## Table of mean nearest-neighbour distance and density: crystals of three elements

Each row below is one of 8 crystals of three elements, with its mean nearest-neighbour distance and density as calculated by Quantum ESPRESSO 7.5 using PBEsol.

```json
[
  {"crystal": "Ni5AuSn6 (R-3)", "mean nearest-neighbour distance (Å)": 2.540, "density (g/cm³)": 9.455},
  {"crystal": "CoAgO2 (R-3m)", "mean nearest-neighbour distance (Å)": 2.074, "density (g/cm³)": 7.961},
  {"crystal": "Cr3AlB4 (Pmmm)", "mean nearest-neighbour distance (Å)": 1.948, "density (g/cm³)": 5.516},
  {"crystal": "CrAs2O6 (P-31m)", "mean nearest-neighbour distance (Å)": 1.921, "density (g/cm³)": 5.509},
  {"crystal": "LiCuO (Cmcm)", "mean nearest-neighbour distance (Å)": 1.833, "density (g/cm³)": 3.877},
  {"crystal": "Si5GeC4 (R3m)", "mean nearest-neighbour distance (Å)": 1.938, "density (g/cm³)": 3.628},
  {"crystal": "Sc5C3N (P6_3mc)", "mean nearest-neighbour distance (Å)": 2.130, "density (g/cm³)": 3.344},
  {"crystal": "NaGaSi (P4/nmm)", "mean nearest-neighbour distance (Å)": 2.748, "density (g/cm³)": 3.256}
]
```

At the upper end of the density range is Ni5AuSn6, with 9.455 g/cm³. At the lower end is NaGaSi, with 3.256 g/cm³. In this table, mean nearest-neighbour distance and density do not appear to be related in any clear way.